Results for point defects in crystals that contain selenium: distance to the site's neighbours and density of states near the Fermi level

The table lists the distance to the site's neighbours and density of states near the Fermi level of 12 point defects in crystals that contain selenium, calculated with PBE in CP2K.

```
crystal   crystal structure                                             defect  mean distance to neighbours (Å)  DOS within 0.4 eV of the Fermi level (states/eV per atom)
Cu3SbSe4              I-42m                         Si-doped, cell of 32 atoms                            2.375                                                      0.458
PtTeSe                 P3m1                         Sb-doped, cell of 27 atoms                            2.902                                                      0.330
NbSbSe4                   –                                    16.7% Pb, sheet                            3.003                                                      0.289
TaSe2                     –                                    4.17% Cl, sheet                            2.608                                                      0.566
HfTaSe4                   –                                    4.17% Bi, sheet                            2.985                                                      0.339
TaMoSe4                   –                                      25% Bi, sheet                            2.863                                                      0.406
NbSeS                     –                                    14.3% Bi, sheet                            2.857                                                      0.472
TiSn2Se6                  –                  As-doped, sheet, cell of 27 atoms                            2.732                                                      0.312
ZrHfSeC                 R3m  14.3% P, −2.4% biaxial strain in the (0001) plane                            2.723                                                      0.294
OsSe2                  Pa-3                         Br-doped, cell of 24 atoms                            2.621                                                      0.120
PtSe2                     –                                     7.14% P, sheet                            2.359                                                      0.184
AgSnSe2                R-3m                                           14.3% Pb                            3.028                                                      0.298
```

In these results, density of states near the Fermi level and distance to the site's neighbours did not appear to be related in any clear way. The largest distance to the site's neighbours was found for AgSnSe2 with 14.3% Pb, at 3.028 Å. The smallest distance to the site's neighbours belonged to PtSe2 with 7.14% P, at 2.359 Å.